The table below lists the maximum shift of a host atom, maximum gap near the Fermi level and outward shift of the neighbours of 6 iodine vacancies, as calculated with PBE+D3(BJ) in VASP.

```
crystal   crystal structure                                                               defect  max. shift of a host atom (Å)  max. gap near the Fermi level (eV)  mean outward shift of neighbours (Å)
BiI                    C2/m                            I vacancy (site 1 of 2), cell of 23 atoms                            0.5                               0.571                                 -0.39
HfAsI                  P3m1  I vacancy, −1% biaxial strain in the (0001) plane, cell of 26 atoms                            0.1                               0.593                                  0.06
PI3                     R-3                                          I vacancy, cell of 31 atoms                            0.4                               0.664                                 -0.29
Sb2SeSI2             Pmn2_1                            I vacancy (site 1 of 2), cell of 23 atoms                            0.2                               0.819                                 -0.18
MgPbI4                P-3m1                           I vacancy (next to 3 Pb), cell of 23 atoms                            0.3                               1.351                                 -0.22
LaIO                 P4/nmm                                          I vacancy, cell of 23 atoms                            0.0                               2.452                                 -0.01
```

A tendency can be seen for the outward shift of the neighbours to be smaller in those crystals whose maximum shift of a host atom is larger. One departure from this pattern concerns the I vacancy in HfAsI and the I vacancy in LaIO. The maximum shift of a host atom of the I vacancy in HfAsI is larger (0.1 Å against 0.0 Å), while its outward shift of the neighbours is larger (0.06 Å against -0.01 Å). With 0.5 Å, the I vacancy in BiI shows the largest maximum shift of a host atom of the set, while the I vacancy in LaIO, with 0.0 Å, shows the smallest.